# Worked example with crystals that contain iron: longitudinal speed of sound, Young's modulus and Poisson's ratio

In this example, UPET and PET-OMat-S were used to calculate the longitudinal speed of sound, Young's modulus and Poisson's ratio for 13 crystals that contain iron, and the results are collected in the table below.

<table>
<tr><th>crystal</th><th>longitudinal speed of sound (km/s)</th><th>Young's modulus (GPa)</th><th>Poisson's ratio</th></tr>
<tr><td>Ti2FeNiSn2 (P-4m2)</td><td>4.849</td><td>103</td><td>0.35</td></tr>
<tr><td>Fe2PI (R-3m)</td><td>3.777</td><td>95</td><td>0.12</td></tr>
<tr><td>La4Mn3FeSi4 (Pmm2)</td><td>3.182</td><td>60</td><td>0.03</td></tr>
<tr><td>GaFeMo (I4mm)</td><td>5.758</td><td>233</td><td>0.29</td></tr>
<tr><td>MnFe2Co2Ni7 (Pmmm)</td><td>5.822</td><td>229</td><td>0.28</td></tr>
<tr><td>ZrFePd (Imma)</td><td>4.866</td><td>137</td><td>0.33</td></tr>
<tr><td>Sc2AlFeO6 (R-3)</td><td>8.171</td><td>217</td><td>0.28</td></tr>
<tr><td>Ca2NbFeO6 (Pmm2)</td><td>6.010</td><td>109</td><td>0.31</td></tr>
<tr><td>Fe2Co3Ge (P-3m1)</td><td>5.545</td><td>188</td><td>0.31</td></tr>
<tr><td>VAlFe2 (Heusler)</td><td>7.615</td><td>333</td><td>0.24</td></tr>
<tr><td>CrFeTe2 (Imm2)</td><td>3.340</td><td>71</td><td>0.21</td></tr>
<tr><td>TaAlFe2 (Heusler)</td><td>6.291</td><td>349</td><td>0.24</td></tr>
<tr><td>Fe2CoCu (Pmmm)</td><td>5.033</td><td>140</td><td>0.34</td></tr>
</table>

Next, look at Poisson's ratio against longitudinal speed of sound. Here the values do not follow any clear pattern. The highest Poisson's ratio belongs to Ti2FeNiSn2, at 0.35. At the other end sits La4Mn3FeSi4, whose Poisson's ratio of 0.03 is the lowest in the table.